**Worked example: densities of states near the Fermi level of crystals that contain nickel**

This table gives calculated values of densities of states near the Fermi level for 14 crystals that contain nickel. The calculations were done with LDA in GPAW. The mean atomic mass in the table is not a result of the calculations. It follows directly from the chemical formula.

```
crystal	structure	DOS within 0.2 eV of the Fermi level (states/eV per atom)	mean atomic mass (u)
MnNi	R-3m	1.581	56.8
BaNi2As2	I4/mmm	0.752	80.9
Sc2Ni2Sn	P4/mbm	0.667	65.2
V2NiPtSi4	Pm	0.476	58.5
MgNiBi	half-Heusler	0.458	97.3
NiCu4	C2/m	0.433	62.6
InNi	CsCl type	0.426	86.8
AlNiCu6	R-3m	0.402	58.4
NiCu3As2	P-4m2	0.388	66.5
CoNiOsSi6	Imm2	0.361	52.9
CoNiSi2	Pmn2_1	0.320	43.4
In3Ni2	P-3m1	0.318	92.4
NiPtSi2	Pmn2_1	0.264	77.5
Cs2TlNiF6	Fm-3m	0.229	64.3
```

The density of states near the Fermi level ranges from 0.229 states/eV per atom for Cs2TlNiF6 up to 1.581 states/eV per atom for MnNi. Knowing the mean atomic mass of a crystal in this table tells us little about its density of states near the Fermi level.